Table of density, mean nearest-neighbour distance and minimum direct gap for crystals of space group P3m1

Using GPAW with PBEsol, density, mean nearest-neighbour distance and minimum direct gap were computed for 16 crystals of space group P3m1, and these values make up the table below. Only the mean atomic mass was obtained without calculation, simply from the formula.

```
crystal	density (g/cm³)	mean atomic mass (u)	mean nearest-neighbour distance (Å)	minimum direct gap (eV)
Ti3GeO8	2.0	28.7	1.7829	3.54
MgZnS2	3.1	38.5	2.3523	2.38
Si3Ge2Sn	4.2	58.0	2.4295	0.18
AlBAsN	4.2	31.7	1.7923	0.36
CdSnS2	4.4	73.8	2.5884	1.19
CsRb3CuIrC4	4.4	69.3	2.1695	0.76
Be2Cd4Se3S3	4.9	66.7	2.3677	0.95
ZnCd3SeS3	5.0	72.2	2.4781	0.66
MgZn3Te2Se2	5.0	79.2	2.5267	0.71
BeCd2TeSe2	5.5	86.6	2.4579	0.95
ZnCd2Se3	5.6	87.9	2.5331	0.55
CdPbSeS	5.7	107.7	2.6239	1.47
InBN2	6.2	38.4	1.7006	0.82
YCuTe2	6.3	101.9	2.6730	1.21
La5AlO9	6.4	57.7	2.3007	2.81
AuSbO2	8.9	87.7	2.1204	1.47
```

At the top of the range stands YCuTe2, with a mean nearest-neighbour distance of 2.6730 Å. At the bottom stands InBN2, with 1.7006 Å. Next, set mean atomic mass against mean nearest-neighbour distance. On the whole, the crystals with a higher mean atomic mass are those with a larger mean nearest-neighbour distance. Compare AuSbO2 with Si3Ge2Sn. With 87.7 u against 58.0 u, AuSbO2 has the higher mean atomic mass, and still its mean nearest-neighbour distance is smaller: 2.1204 Å against 2.4295 Å.